### Point defects in crystals that contain gallium: defect formation energy and maximum shift of a host atom

Here are 11 point defects in crystals that contain gallium with their defect formation energy and maximum shift of a host atom. The values come from PBE calculations run in VASP 6.6.1.

| crystal | crystal structure | defect | defect formation energy (eV) | max. shift of a host atom (Å) |
|---|---|---|---|---|
| Al5Ga2 | R-3m | Ga interstitial, cell of 29 atoms | 1.549 | 1.27 |
| AlGaInSb3 | P3m1 | F interstitial, cell of 25 atoms | -2.483 | 1.00 |
| Ga2PN | P3m1 | N vacancy, cell of 35 atoms | 1.466 | 0.70 |
| Al2Ga3InP3N3 | P31m | N vacancy, cell of 35 atoms | 2.178 | 0.55 |
| Al2GaInO6 | R3 | O vacancy (4-fold site), cell of 39 atoms | 4.340 | 0.53 |
| GaBP2 | R3m | Cu interstitial, +1% biaxial strain in the (0001) plane, cell of 29 atoms | 2.079 | 0.48 |
| Ga5InN6 | P3m1 | Ga vacancy (site 2 of 5), cell of 35 atoms | 6.992 | 0.33 |
| GaN | wurtzite | N vacancy, +4.5% biaxial strain in the (0001) plane, cell of 35 atoms | 3.308 | 0.16 |
| Al5Ga2As5P2 | R3m | As-on-P antisite (site 1 of 2), cell of 42 atoms | 0.226 | 0.07 |
| Al3Ga2InN6 | P3m1 | Ga-on-Al antisite (site 1 of 3), cell of 36 atoms | 1.799 | 0.06 |
| Ti4AlGaC2 | P-6m2 | Ti-on-Ga antisite, cell of 32 atoms | 1.597 | 0.05 |

Defect formation energy and maximum shift of a host atom show no clear connection in this set of crystals. The Ga interstitial in Al5Ga2 has the largest maximum shift of a host atom in the table at 1.27 Å, and the Ti-on-Ga antisite in Ti4AlGaC2 the smallest at 0.05 Å.

The defects are neutral, and their energies refer to atoms exchanged with the pure elements.